Point defects in crystals that contain zinc: calculated outward shift of the neighbours, maximum shift of a host atom and gap between filled and empty levels

The outward shift of the neighbours, maximum shift of a host atom and gap between filled and empty levels in this table belong to 13 point defects in crystals that contain zinc and result from calculations with PBE in VASP.

```
crystal     crystal structure                                             defect  mean outward shift of neighbours (Å)  max. shift of a host atom (Å)  gap between filled and empty levels (eV)
Mg3Zn2CdO6                 Cm  Cd-on-Zn antisite (site 1 of 2), cell of 36 atoms                                   0.2                           0.20                                       1.3
Zn5CdO6                  P3m1          O vacancy (site 1 of 6), cell of 35 atoms                                  -0.2                           0.45                                       0.8
Zn2SeS                  P-4m2                 S-on-Se antisite, cell of 32 atoms                                  -0.1                           0.09                                       1.5
ZnCd3SeS3                P3m1          S vacancy (site 2 of 3), cell of 31 atoms                                  -0.2                           0.69                                       1.5
MgZn3O4                   R3m  Mg-on-Zn antisite (site 1 of 3), cell of 32 atoms                                   0.0                           0.04                                       1.2
Zn2GeSnO6                  R3  Sn-on-Zn antisite (site 2 of 2), cell of 40 atoms                                   0.2                           0.20                                       0.4
Mg3Zn5O8                 Imm2  Zn-on-Mg antisite (site 2 of 3), cell of 32 atoms                                   0.0                           0.03                                       1.5
Zn2CdTe3                   Cm         Cd vacancy (site 1 of 2), cell of 35 atoms                                  -0.3                           0.34                                       0.0
ZnO                  wurtzite                        O vacancy, cell of 35 atoms                                  -0.2                           0.22                                       1.6
Mg2Zn3CdO6                 Cm          O vacancy (site 6 of 6), cell of 23 atoms                                   0.0                           0.14                                       0.7
MgZn2O3                P6_3mc         O vacancy (next to 4 Zn), cell of 35 atoms                                  -0.2                           0.28                                       1.4
MgZnSn2O6                  R3                Sn-on-Zn antisite, cell of 40 atoms                                   0.2                           0.21                                       0.8
MgZn2CdO4                P3m1          O vacancy (site 3 of 8), cell of 47 atoms                                  -0.2                           0.32                                       0.0
```

The S vacancy in ZnCd3SeS3 has the largest maximum shift of a host atom in the table, 0.69 Å, and the Zn-on-Mg antisite in Mg3Zn5O8 has the smallest, 0.03 Å. The maximum shift of a host atom and the outward shift of the neighbours mostly move in opposite directions: where the maximum shift of a host atom is larger, the outward shift of the neighbours is usually smaller. The Sn-on-Zn antisite in MgZnSn2O6 does not fit this tendency: its maximum shift of a host atom is larger than that of the S-on-Se antisite in Zn2SeS (0.21 Å against 0.09 Å), yet its outward shift of the neighbours is larger, 0.2 Å against -0.1 Å. Averaged over the 6 crystals that contain cadmium, the maximum shift of a host atom comes to 0.36 Å. The other crystals give a mean of 0.15 Å.